**Minimum direct gaps of crystals of space group Pmm2**

The following table gives the minimum direct gaps of 13 crystals of space group Pmm2. The values are results of WC calculations carried out in SIESTA 5.4.2. No relaxation was performed at this stage. The structures had already been relaxed with PBE. The column of mean atomic mass derives from the formula alone, not from the calculations.

```
crystal	mean atomic mass (u)	minimum direct gap (eV)
AuSn2SbO6	65.21	0.736
Al3Ga3AsP5	43.33	1.464
Na2TaNbO6	41.58	1.986
ScNbPb2O6	64.83	2.312
Ca2ZrSnO6	38.61	2.684
Zr3HfO8	48.35	4.114
Al3B3AsP5	28.60	0.576
Ca2SnPbO6	50.21	0.602
K2TaNbO6	44.80	1.970
Ba2NbGaO6	53.33	1.507
AuSn2BiO6	73.94	0.661
Ba2VGaO6	49.13	1.614
Li2TaNbO6	38.37	1.853
```

Whether the minimum direct gap is high or low tells little about the mean atomic mass of these crystals.